For 15 crystals that contain magnesium, the formation energy, Young's modulus and volume per atom were determined by calculation. The method was SevenNet-0+D3(BJ) and the code was SevenNet 0.13.0.

| crystal | formation energy (eV/atom) | Young's modulus (GPa) | volume per atom (Å³) |
|---|---|---|---|
| MgCdHg2Te4 (Pc) | -0.34 | 21.77 | 34.6 |
| MgCd2HgTe4 (Pm) | -0.41 | 23.16 | 34.5 |
| MgBr2 (CdI2 type) | -1.76 | 23.65 | 26.8 |
| Mg2Zn5Te6S (R3m) | -0.54 | 37.79 | 28.2 |
| Mg2ZnCdS4 (P3m1) | -1.12 | 52.24 | 22.3 |
| Mg5SeS4 (Imm2) | -1.44 | 54.18 | 22.9 |
| MgZn4CdO6 (C2) | -1.60 | 91.39 | 12.8 |
| Mg2CdSnO4 (Pm) | -1.86 | 103.47 | 12.7 |
| MgZnIn4O8 (F-43m) | -1.79 | 130.10 | 13.0 |
| Mg4Zr2SiSnN8 (P1) | -1.10 | 138.93 | 13.2 |
| MgNb2O6 (P2_1/c) | -2.66 | 152.78 | 11.6 |
| MgTiO3 (R3c) | -3.04 | 186.38 | 10.3 |
| Mg4ZnCdO6 (P2/m) | -2.29 | 187.14 | 10.1 |
| Mg4SiSnO8 (F-43m) | -2.61 | 196.70 | 10.5 |
| Mg2SiGeO6 (R3) | -2.55 | 252.70 | 9.4 |

Across the table, the Young's modulus spans from 21.77 GPa in MgCdHg2Te4 up to 252.70 GPa in Mg2SiGeO6. A larger volume per atom is, for the most part, accompanied by a lower Young's modulus. One exception is Mg4Zr2SiSnN8 relative to MgZn4CdO6. The volume per atom is 13.2 Å³ for Mg4Zr2SiSnN8 and 12.8 Å³ for MgZn4CdO6, but the Young's modulus of Mg4Zr2SiSnN8, 138.93 GPa, is higher than the 91.39 GPa of MgZn4CdO6. The mean Young's modulus is 162.58 GPa for the 8 crystals that contain oxygen and 50.25 GPa for all others.